# Electron affinity, ionisation energy and band gap of films with (110) faces that contain antimony

Here are calculated electron affinity, ionisation energy and band gap for 7 films with (110) faces that contain antimony. The calculations were done with HSE06 in VASP. All structures come from an earlier relaxation with PBEsol.

| crystal | crystal structure | film | electron affinity (eV) | ionisation energy (eV) | band gap (eV) |
|---|---|---|---|---|---|
| AlSb(110) | zinc blende | 15.2 Å | 4.125 | 5.3 | 1.14 |
| Ga2SbAs(110) | – | 9 Å, As at the surface | 3.830 | 5.1 | 1.25 |
| GaSb(110) | zinc blende | 17.3 Å | 3.747 | 4.8 | 1.09 |
| Ga2SbP(110) | – | 8 Å, Sb at the surface | 3.712 | 4.4 | 0.71 |
| InSb(110) | zinc blende | 13.8 Å | 3.696 | 4.9 | 1.17 |
| ScPdSb(110) | half-Heusler | 11.1 Å | 3.696 | 4.0 | 0.26 |
| Na2Mg2SbAs(110) | Pmma | 9.0 Å | 2.901 | 4.4 | 1.53 |

The largest electron affinity in the table belongs to AlSb(110) (4.125 eV), the smallest to Na2Mg2SbAs(110) (2.901 eV). Where the ionisation energy is higher, the electron affinity is usually larger too. InSb(110) does not fit the trend. Compared with Ga2SbP(110), its ionisation energy is higher (4.9 eV against 4.4 eV), while its electron affinity is smaller (3.696 eV against 3.712 eV).